# Results for crystals of four elements: volume per atom, formation energy, minimum direct gap and density

For 11 crystals of four elements, the volume per atom, formation energy, minimum direct gap and density come from calculations with r2SCAN in VASP 6.6.1. The table collects them.

```
crystal     structure  volume per atom (Å³)  formation energy (eV/atom)  minimum direct gap (eV)  density (g/cm³)
Si5Ge2SnC4         R3                14.346                      0.2409                    0.959              4.4
ZnHgSnTe3          Cm                34.870                     −0.2282                    1.269              6.1
MgZn2HgTe4      P-4m2                31.475                     −0.5793                    1.213              5.7
YAlGa2N4        I-4m2                10.798                     −0.7594                    1.018              6.0
Li2GaBiO4       P-3m1                13.677                     −1.5408                    2.590              5.4
BaSrBi2O6          Cm                16.157                     −2.0183                    1.253              7.6
ScTaPb2O6      P4/mmm                13.488                     −2.5817                    2.450              9.1
KLaTiO4        P4/nmm                14.205                     −3.3135                    3.037              4.8
Hf2TiSiO8        Cmm2                10.685                     −3.4238                    2.546              7.3
Ba2ScTaO6       Fm-3m                14.122                     −3.5080                    3.612              7.0
BaCaZr2O6        Amm2                14.515                     −3.5703                    4.243              5.2
```

The minimum direct gap is largest for BaCaZr2O6 (4.243 eV) and smallest for Si5Ge2SnC4 (0.959 eV). In general, a higher formation energy goes with a smaller minimum direct gap.

ZnHgSnTe3 and YAlGa2N4 go against this. ZnHgSnTe3 has a higher formation energy (−0.2282 eV/atom against −0.7594 eV/atom), yet its minimum direct gap is larger (1.269 eV against 1.018 eV). The mean minimum direct gap is 2.819 eV for the 7 crystals that contain oxygen, and 1.115 eV for the others.